The table below lists the minimum direct gaps of 13 crystals that contain gallium, as calculated with SCAN in GPAW 26.7.0. The geometries were not relaxed in the present calculations. They had been relaxed earlier with LDA. The mean atomic mass is included for reference. It is obtained from the formula and does not depend on the calculations.

| crystal | minimum direct gap (eV) | mean atomic mass (u) |
|---|---|---|
| AlGaIn4As6 (P3m1) | 0.21 | 83.8 |
| GaSb (wurtzite) | 0.24 | 95.7 |
| Al5GaN6 (R3) | 4.57 | 24.1 |
| GaAs (wurtzite) | 1.02 | 72.3 |
| GaIn2AsP2 (Imm2) | 1.07 | 72.7 |
| GaP (wurtzite) | 1.83 | 50.3 |
| Ga4SbP3 (Amm2) | 0.48 | 61.7 |
| Ga4AsP3 (Amm2) | 1.69 | 55.8 |
| ScAlGa2O6 (R3) | 4.79 | 30.7 |
| GaAlP2 (P3m1) | 2.15 | 39.7 |
| GaN (wurtzite) | 2.62 | 41.9 |
| AlGa4In3As8 (R3m) | 0.44 | 78.1 |
| Ga2InP3 (Cc) | 2.00 | 57.9 |

At the upper end of the range, ScAlGa2O6 reaches a minimum direct gap of 4.79 eV. At the lower end stands AlGaIn4As6, with 0.21 eV. The table shows a tendency for the mean atomic mass to decrease as the minimum direct gap increases, though not without exceptions. GaIn2AsP2 and Ga4SbP3 form an exception: the larger minimum direct gap belongs to GaIn2AsP2 (1.07 eV, compared with 0.48 eV), whereas its mean atomic mass (72.7 u) is higher than that of Ga4SbP3 (61.7 u). A distinction can be drawn between the 5 crystals that contain arsenic, with a mean minimum direct gap of 0.89 eV, and the rest, with 2.33 eV.